For 10 films with (11-20) faces that contain sulfur the calculated ionisation energy, minimum direct gap and electron affinity are given below. The calculations used LDA and were run in GPAW 26.7.0. Before these calculations, all structures were relaxed with PBEsol.

| crystal | crystal structure | film | ionisation energy (eV) | minimum direct gap (eV) | electron affinity (eV) |
|---|---|---|---|---|---|
| CsLuS2(11-20) | P6_3/mmc | 9.9 Å | 4.144 | 1.946 | 2.2 |
| B2CS(11-20) | R3m | 8.7 Å | 4.752 | 0.993 | 4.2 |
| GeS(11-20) | R3m | 5.6 Å | 4.932 | 0.877 | 4.2 |
| ScInS2(11-20) | – | 7 Å, S at the surface | 5.277 | 1.164 | 4.3 |
| GaCuS2(11-20) | P3m1 | 5.6 Å | 5.568 | 0.886 | 4.7 |
| CdHgTeS(11-20) | P3m1 | 8.7 Å | 5.673 | 1.035 | 4.6 |
| CdHgSeS(11-20) | R3m | 6.4 Å | 5.776 | 1.038 | 4.7 |
| MgZn3Se2S2(11-20) | P3m1 | 9.8 Å | 6.041 | 2.126 | 3.9 |
| ZnS(11-20) | wurtzite | 11.3 Å | 6.324 | 2.425 | 3.9 |
| MgCdS2(11-20) | P3m1 | 4.1 Å | 6.729 | 2.924 | 3.8 |

Broadly, a larger minimum direct gap comes with a smaller electron affinity in this table, although the pattern is not strict. CdHgSeS(11-20) and GeS(11-20) go against this tendency. CdHgSeS(11-20) has the larger minimum direct gap (1.038 eV against 0.877 eV), yet its electron affinity is larger (4.7 eV against 4.2 eV).